## Band gap, density and mean nearest-neighbour distance of crystals of space group R-3

We ran LDA calculations in Quantum ESPRESSO 7.5 for 10 crystals of space group R-3. The table shows the resulting band gap, density and mean nearest-neighbour distance.

| crystal | band gap (eV) | density (g/cm³) | mean nearest-neighbour distance (Å) |
|---|---|---|---|
| MgSiO3 | 6.417 | 3.882 | 1.8013 |
| Sc2O3 | 4.139 | 3.884 | 2.0332 |
| LiAsO3 | 3.680 | 4.622 | 1.8601 |
| MgGeO3 | 4.209 | 5.064 | 1.8860 |
| AlGaO3 | 4.353 | 5.397 | 1.8683 |
| MgSnO3 | 2.885 | 5.776 | 2.0247 |
| SiPbF6 | 5.592 | 5.790 | 1.7798 |
| NiPtF6 | 0.735 | 6.920 | 1.9277 |
| Zr3CN | 0.000 | 6.962 | 2.2519 |
| Pd2PtTe6 | 0.000 | 9.152 | 2.6890 |

In the series MgSiO3 6.417 eV, MgGeO3 4.209 eV, MgSnO3 2.885 eV, one element is replaced by the next one down its group. Each time, the band gap decreases. Crystals with a larger band gap tend to have a smaller mean nearest-neighbour distance. The trend is not strict. For Sc2O3 the band gap is 4.139 eV, for NiPtF6 it is 0.735 eV. So Sc2O3 has the larger band gap. But the mean nearest-neighbour distance of Sc2O3 (2.0332 Å) is larger than that of NiPtF6 (1.9277 Å). MgGeO3 and LiAsO3 are also an exception. MgGeO3 has the larger band gap (4.209 eV against 3.680 eV). But its mean nearest-neighbour distance is larger: 1.8860 Å against 1.8601 Å.